**Computed densities of states near the Fermi level for a set of crystals of space group P6_3/mmc**

Calculations with r2SCAN in VASP 6.6.1 gave the densities of states near the Fermi level of the 16 crystals of space group P6_3/mmc shown below. Relaxation of the structures was done separately, with PBE, before the present calculations. Mean atomic masses are taken from the formulas, not from the calculations.

\begin{tabular}{lrr}
\hline
crystal & mean atomic mass (u) & DOS within 0.2 eV of the Fermi level (states/eV per atom) \\
\hline
TiCuSb & 78 & 1.11 \\
La3Al & 111 & 1.11 \\
TiHI & 59 & 0.93 \\
Ru2Si & 77 & 0.88 \\
Rh3Mo & 101 & 0.81 \\
RuWN2 & 78 & 0.75 \\
K & 39 & 0.74 \\
ScHf3 & 145 & 0.67 \\
TiCuBi & 107 & 0.57 \\
MnNiGe & 62 & 0.56 \\
NbN & 53 & 0.55 \\
Ti2SnC & 57 & 0.44 \\
TiCuAs & 62 & 0.43 \\
NbVN2 & 43 & 0.29 \\
InAu2 & 170 & 0.28 \\
InCu2 & 81 & 0.20 \\
\hline
\end{tabular}

Replacing one element by the next member of its group does not shift the density of states near the Fermi level consistently: TiCuAs 0.43 states/eV per atom, TiCuSb 1.11 states/eV per atom, TiCuBi 0.57 states/eV per atom. No clear relation between mean atomic mass and density of states near the Fermi level is apparent in this table.